This table covers 16 point defects in crystals that contain carbon. Their defect formation energy and density of states near the Fermi level were calculated with r2SCAN using VASP 6.6.1.

| crystal | crystal structure | defect | defect formation energy (eV) | DOS within 0.4 eV of the Fermi level (states/eV per atom) |
|---|---|---|---|---|
| Ti3Mo3P4C2 | P-3m1 | P-on-C antisite, cell of 48 atoms | -0.59 | 0.413 |
| Ti6AlSiC4 | P-6m2 | H interstitial, cell of 49 atoms | -0.20 | 0.298 |
| ScC | rock salt | Sc vacancy, cell of 53 atoms | 8.10 | 0.674 |
| Hf4TiC2N3 | R3m | Ti-on-Hf antisite (site 1 of 4), cell of 30 atoms | 0.37 | 0.211 |
| Ti8C5 | R-3m | C vacancy (site 1 of 3), cell of 25 atoms | 0.83 | 0.572 |
| Y8C3N | R-3m | Y vacancy (next to 2 C and 1 N), cell of 23 atoms | 3.29 | 0.665 |
| HfNbW2C3 | R3m | C interstitial, cell of 29 atoms | -0.21 | 0.317 |
| Hf2Ti3CN4 | R3m | N-on-C antisite, cell of 40 atoms | -1.81 | 0.353 |
| Hf2TiC3 | P-3m1 | C vacancy (next to 6 Hf), cell of 23 atoms | 1.79 | 0.196 |
| WMoC | I-4m2 | H interstitial, cell of 31 atoms | 0.10 | 0.377 |
| Hf3CN2 | C2/m | N-on-C antisite, cell of 24 atoms | -1.36 | 0.258 |
| Zr2TaC3 | P-3m1 | C vacancy (next to 3 Ta and 3 Zr), cell of 23 atoms | 1.43 | 0.238 |
| Ta4GeC3 | P-43m | Ta vacancy, cell of 63 atoms | 3.86 | 0.399 |
| Nb2Si3C5 | Imm2 | Si vacancy (site 2 of 2), cell of 29 atoms | 1.40 | 0.302 |
| Ti3AlC | Pm-3m | O interstitial, cell of 41 atoms | -4.38 | 0.605 |
| Ge3C | P6_3mc | Ge-on-C antisite, cell of 32 atoms | -2.23 | 0.120 |

The density of states near the Fermi level ranges from 0.120 states/eV per atom for the Ge-on-C antisite in Ge3C to 0.674 states/eV per atom for the Sc vacancy in ScC. No clear relation between density of states near the Fermi level and defect formation energy appears in this table.

The defects are neutral, and their energies are for atoms exchanged with the pure elements.